# Table: formation energy and volume per atom for crystals that contain nitrogen

This page gives calculated formation energy and volume per atom for 18 crystals that contain nitrogen. The calculations were done in VASP 6.6.1 at the LDA level.

| crystal | structure | formation energy (eV/atom) | volume per atom (Å³) |
|---|---|---|---|
| YAl5N6 | R3 | -1.6781 | 11.2 |
| GaIn3N4 | P-43m | -0.3112 | 14.0 |
| Al6SbAs3N2 | P3m1 | -0.3991 | 18.8 |
| Sc3AlGaIn3N8 | Cm | -1.0530 | 10.9 |
| Ta2NbCN2 | Amm2 | -1.1513 | 11.3 |
| Al3InN4 | Pmmm | -1.0732 | 9.3 |
| TaNbN | P4/nmm | -0.9611 | 12.7 |
| AlGa2AsN4 | P-4m2 | -0.5140 | 11.8 |
| W4N3 | I4/mmm | -0.2968 | 10.8 |
| Ga5AsN4 | R3m | -0.4861 | 12.8 |
| Al3BN4 | P-43m | -1.4720 | 9.1 |
| Li2S3N2O3 | C2 | -0.7091 | 12.5 |
| WMo3N2 | C2/m | -0.5406 | 11.7 |
| TaMoN2 | P4/mmm | -0.9077 | 10.1 |
| Cd3BiAs2N | P-6m2 | 0.2906 | 25.2 |
| TiVCrN3 | P-3m1 | -1.3958 | 8.5 |
| W2MoN3 | R32 | -0.6071 | 9.9 |
| TaNb2VN4 | Pmm2 | -1.5494 | 10.0 |

On the whole, the volume per atom and the formation energy go up together: a larger volume per atom tends to come with a higher formation energy. TaNbN and W4N3 go the other way. Although the volume per atom of TaNbN (12.7 Å³) is larger than that of W4N3 (10.8 Å³), the formation energy of TaNbN (-0.9611 eV/atom) is lower than that of W4N3 (-0.2968 eV/atom).